**Crystals of space group P-6m2 that contain nitrogen compared by elastic constant C12, effective hole mass and elastic constant C11**

Below you'll find elastic constant C12, effective hole mass and elastic constant C11 for 8 crystals of space group P-6m2 that contain nitrogen. These are calculated values (LDA, run in CP2K).

```
crystal,C12 (GPa),hole mass (mₑ),C11 (GPa)
InBPN,193,0.350,340.1
YAlN2,180,0.263,214.2
AlB3P2N2,212,0.196,376.4
AlBPN,155,0.194,441.2
GaB3P2N2,272,0.182,370.6
AlBAsN,139,0.155,406.3
B2PN,223,0.097,483.6
B4PN3,208,0.076,643.5
```

Going up in effective hole mass, the elastic constant C11 mostly goes down: a larger effective hole mass tends to come with a lower elastic constant C11. One exception is InBPN compared with YAlN2: the effective hole mass of InBPN is larger (0.350 mₑ against 0.263 mₑ), but its elastic constant C11 is higher, at 340.1 GPa against 214.2 GPa. InBPN has the largest effective hole mass in the table (0.350 mₑ), and B4PN3 has the smallest effective hole mass (0.076 mₑ).